### Computed formation energy, density and mean nearest-neighbour distance for crystals that contain germanium

Below are 10 crystals that contain germanium. The columns give their formation energy, density and mean nearest-neighbour distance. These values come from PET-OMAD-S calculations in UPET.

| crystal | structure | formation energy (eV/atom) | density (g/cm³) | mean nearest-neighbour distance (Å) |
|---|---|---|---|---|
| Ge2Sn | antifluorite | 0.35 | 5.9 | 2.897 |
| Si3GeC2 | Cmc2_1 | 0.09 | 3.8 | 1.974 |
| Si4Ge3Sn | P-43m | 0.07 | 4.1 | 2.433 |
| Si5Ge6Sn | P-4m2 | 0.04 | 4.3 | 2.423 |
| Si2Ge3Sn | Cmc2_1 | 0.03 | 4.7 | 2.435 |
| Nb2W2Si3Ge | Pmm2 | -0.24 | 9.6 | 2.551 |
| TaSiGe | I4mm | -0.35 | 10.3 | 2.708 |
| Li2AuGe | F-43m | -0.51 | 8.1 | 2.659 |
| TiSiGe | F222 | -0.58 | 5.6 | 2.571 |
| Pt2SiGe | Pmc2_1 | -0.61 | 13.1 | 2.438 |

- The highest density belongs to Pt2SiGe, with 13.1 g/cm³. The lowest belongs to Si3GeC2, with 3.8 g/cm³.
- Crystals with a larger mean nearest-neighbour distance mostly have a higher density as well. This is a tendency, not a strict rule.
- Ge2Sn and Pt2SiGe go against this tendency. Ge2Sn has the larger mean nearest-neighbour distance, 2.897 Å against 2.438 Å. Yet its density is lower, 5.9 g/cm³ against 13.1 g/cm³.
- 4 crystals contain tin. Their mean density is 4.8 g/cm³. The mean for the others is 8.4 g/cm³.
- Compare Nb2W2Si3Ge with TiSiGe. Their mean nearest-neighbour distances are close, 2.551 Å and 2.571 Å. Their densities are not, 9.6 g/cm³ and 5.6 g/cm³.